**Crystals of space group R3m: elastic constant C11, Poisson's ratio and bulk modulus**

The table below lists elastic constant C11, Poisson's ratio and bulk modulus for 11 crystals of space group R3m, calculated with LDA in SIESTA.

```
crystal     C11 (GPa)  Poisson's ratio  bulk modulus (GPa)
WSeS              238            0.199                65.7
MoS2              248            0.205                67.5
MoTeSe            166            0.217                55.3
GeSb2Te2S2         95            0.252                48.1
ScBiTeSe2          91            0.254                45.2
BiSbTeSe2          97            0.255                49.0
ReSeS             158            0.258                58.9
Ga4TeSe2S          96            0.259                34.7
In4TeSe2S          69            0.292                33.5
Zr2BrN2Cl         189            0.302                59.9
NiPtTe2           146            0.348                75.2
```

As a tendency, the crystals whose bulk modulus is higher also show a higher elastic constant C11. One departure from this concerns NiPtTe2 and Zr2BrN2Cl. Although the bulk modulus of NiPtTe2 is higher, at 75.2 GPa against 59.9 GPa, its elastic constant C11 is lower, at 146 GPa against 189 GPa. A mean elastic constant C11 of 109 GPa is found for the 7 crystals that contain tellurium, and one of 208 GPa for the others.